Formation energy and maximum zone-centre phonon frequency without LO shift for crystals that contain carbon

Listed are 18 crystals that contain carbon with their formation energy and maximum zone-centre phonon frequency without LO shift, all computed at the PET-OMat-S level in UPET 0.3.1. Not all of these crystals need be makeable. Calculations of this kind do not decide that, and some exist only on paper.

| crystal | structure | formation energy (eV/atom) | max. phonon at Γ, no LO shift (cm⁻¹) |
|---|---|---|---|
| ZnNi2C | Heusler | 0.8468 | 271 |
| Si2Ge3Sn2C | R3m | 0.4959 | 534 |
| Ta5C3 | P6_3/mcm | 0.0909 | 541 |
| TiTaCN | Pmm2 | −0.7594 | 595 |
| Hf5TaC4 | P3m1 | −0.7056 | 615 |
| WGeC2 | P3m1 | 0.6079 | 635 |
| Zr3C2N | P6_3/mcm | −1.1067 | 638 |
| CrRuCN | P-6m2 | 0.1923 | 661 |
| HfTi2CN2 | Immm | −1.5071 | 671 |
| BaV2C2 | P4mm | −0.1207 | 675 |
| CrMoTe2C2 | P2/m | 0.7403 | 694 |
| Nb2W2C3 | I4/mmm | −0.1991 | 698 |
| VSiC2 | R3m | 0.0684 | 754 |
| Si3Ge2PbC2 | Amm2 | 0.5045 | 781 |
| NbGaGeC | P3m1 | 0.5063 | 812 |
| ZrSi4C5 | R3m | −0.1093 | 878 |
| ThC12 | Fm-3m | 1.9140 | 977 |
| CoCuBC | Amm2 | 0.3654 | 987 |

The maximum zone-centre phonon frequency without LO shift is highest for CoCuBC and lowest for ZnNi2C, at 987 cm⁻¹ and 271 cm⁻¹. Knowing the formation energy says little here about the maximum zone-centre phonon frequency without LO shift.